### Crystals of space group R3m that contain sulfur: computed elastic constant C13, density and mean nearest-neighbour distance

The table below lists elastic constant C13, density and mean nearest-neighbour distance for 15 crystals of space group R3m that contain sulfur, all calculated with Stillinger-Weber in LAMMPS.

```
crystal      C13 (GPa)  density (g/cm³)  mean nearest-neighbour distance (Å)
Zn2SeS              60             4.68                               2.3827
ZnHg4S5             56             7.13                               2.4716
Zn5Cd2SeS6          56             4.54                               2.3761
Zn3Cd2Te2S3         50             5.13                               2.4638
Hg5SeS4             46             7.82                               2.5436
Zn5Te4S             45             5.44                               2.5479
Zn3CdSe3S           45             5.16                               2.4307
Hg2SeS              42             8.00                               2.5608
Hg2TeS              39             8.02                               2.6030
Cd3Hg2SeS4          37             6.15                               2.5386
Cd4HgS5             34             5.41                               2.5274
Cd4HgSe2S3          33             5.77                               2.5467
Cd7Se3S4            30             5.25                               2.5474
Cd2SeS              30             5.32                               2.5503
Cd8TeSe4S3          30             5.47                               2.5770
```

In most cases a larger mean nearest-neighbour distance goes along with a lower elastic constant C13. Compare Hg2TeS with Cd7Se3S4: Hg2TeS has the larger mean nearest-neighbour distance, 2.6030 Å against 2.5474 Å, and still its elastic constant C13 is higher, 39 GPa against 30 GPa. The mean nearest-neighbour distance hardly differs between Zn5Te4S (2.5479 Å) and Cd7Se3S4 (2.5474 Å), while the elastic constant C13 clearly does (45 GPa and 30 GPa). Moving down the group along Zn2SeS 60 GPa, Cd2SeS 30 GPa, Hg2SeS 42 GPa gives no steady trend in the elastic constant C13. If we split the table, the 6 crystals that contain zinc come to 52 GPa on average for elastic constant C13, and the remaining ones to 36 GPa.